## Calculated basal-plane phonon-limited resistivity at 300 K, volume per atom, basal-plane product of resistivity and mean free path and electron mean free path at 300 K for crystals of space group I4/mmm

Below are 9 crystals of space group I4/mmm. For each, the basal-plane phonon-limited resistivity at 300 K, volume per atom, basal-plane product of resistivity and mean free path and electron mean free path at 300 K were calculated with PBEsol, using the unnamed code.

```
crystal   basal-plane phonon-limited resistivity at 300 K (μΩ cm)  volume per atom (Å³)  basal-plane product of resistivity and mean free path (×10⁻¹⁶ Ω m²)  electron mean free path at 300 K (nm)
BaRh2As2                                                       35                20.644                                                                14.35                                    4.5
BaRh2P2                                                        30                19.155                                                                12.66                                    4.6
SrRh2P2                                                        32                17.823                                                                13.43                                    4.7
TiTaAl2                                                        19                15.970                                                                10.50                                    6.5
Pt3Re                                                           8                14.743                                                                 6.60                                    8.1
Al3Os2                                                         11                13.619                                                                11.54                                   11.1
W3Mo2                                                           6                15.544                                                                 7.26                                   14.3
YAu2                                                           11                20.195                                                                16.45                                   15.9
Nb2W3                                                           5                16.299                                                                 7.40                                   17.2
```

At the top of the range lies Nb2W3, with an electron mean free path at 300 K of 17.2 nm. At the bottom lies BaRh2As2, with 4.5 nm. The basal-plane phonon-limited resistivity at 300 K and the electron mean free path at 300 K tend to move in opposite directions. Where the basal-plane phonon-limited resistivity at 300 K is higher, the electron mean free path at 300 K is mostly shorter. Compare YAu2 and Pt3Re. The basal-plane phonon-limited resistivity at 300 K of YAu2 is higher, at 11 μΩ cm against 8 μΩ cm. Yet its electron mean free path at 300 K is longer: 15.9 nm against 8.1 nm. The mean electron mean free path at 300 K is 4.6 nm among the 3 crystals that contain rhodium. It is 12.2 nm among all other entries.